Calculated elastic constant C12 and elastic constant C11 for 15 crystals that contain oxygen. Method PBE, program unnamed.

<table>
<tr><th>crystal</th><th>C12 (GPa)</th><th>C11 (GPa)</th></tr>
<tr><td>Al2O3 (R-3c)</td><td>149.0</td><td>448.2</td></tr>
<tr><td>Zr2SiGeO8 (I-4)</td><td>178.2</td><td>386.7</td></tr>
<tr><td>Al3InO6 (R3)</td><td>151.0</td><td>384.7</td></tr>
<tr><td>ZrGeO4 (I4_1/a)</td><td>161.2</td><td>380.5</td></tr>
<tr><td>KScNb2O6 (P4/mmm)</td><td>109.4</td><td>327.0</td></tr>
<tr><td>MgMnO3 (R-3)</td><td>121.5</td><td>314.6</td></tr>
<tr><td>Sc3InO6 (R-3)</td><td>143.5</td><td>289.3</td></tr>
<tr><td>Ba3ZrSn2O9 (P-3m1)</td><td>81.3</td><td>257.6</td></tr>
<tr><td>HfTiPb2O6 (P4mm)</td><td>69.3</td><td>235.2</td></tr>
<tr><td>Sc2SeO2 (I4/mmm)</td><td>58.5</td><td>224.6</td></tr>
<tr><td>Ti2CdGeO6 (R3)</td><td>108.0</td><td>214.4</td></tr>
<tr><td>ScAlAg2O4 (P-3m1)</td><td>75.4</td><td>213.2</td></tr>
<tr><td>NaTaO3 (R-3)</td><td>99.0</td><td>206.9</td></tr>
<tr><td>ZnO (zinc blende)</td><td>115.4</td><td>156.4</td></tr>
<tr><td>Ca3SnO (Pm-3m)</td><td>28.7</td><td>106.9</td></tr>
</table>

Range of elastic constant C11: from 106.9 GPa for Ca3SnO to 448.2 GPa for Al2O3. Crystals with a higher elastic constant C11 mostly have a higher elastic constant C12 as well. Counterexample: elastic constant C11 of HfTiPb2O6 is higher than that of ZnO (235.2 GPa, 156.4 GPa), yet the elastic constant C12 of HfTiPb2O6 is lower (69.3 GPa, 115.4 GPa). 3 crystals contain aluminium. Their mean elastic constant C11 is 348.7 GPa, against 258.3 GPa for the rest.